The table below lists the maximum atomic spin moment and formation energy of 10 crystals that contain oxygen, calculated with PBE+U in VASP. The mean atomic mass is not a result of the calculations. It follows directly from the chemical formula.

```
crystal       structure  max. spin moment of an atom (μB)  formation energy (eV/atom)  mean atomic mass (u)
Ti2VPbO7         P2_1/m                               1.1                       -2.88                  42.4
CsRbCrO3           Cmce                               1.9                       -1.96                  53.1
MgNi2Ge2O8        P-3c1                               2.1                       -1.69                  31.9
CrTlCoO4           Imma                               2.9                       -1.62                  54.2
La3MnAl5O14        P321                               3.1                       -3.43                  36.1
BaMn2Sb2O7           C2                               3.8                       -2.06                  50.2
Rb4Mn2O5           C2/c                               3.9                       -1.69                  48.3
Na7Mn5O12            C2                               4.0                       -1.90                  26.2
Sr5Cr3Fe2O14      P-3m1                               4.2                       -2.50                  38.7
Ba2EuWO6           C2/m                               6.7                       -3.00                  70.6
```

Knowing the formation energy of a crystal in this table tells us little about its maximum atomic spin moment. The highest formation energy here is that of CrTlCoO4, -1.62 eV/atom, and the lowest is found for La3MnAl5O14, -3.43 eV/atom.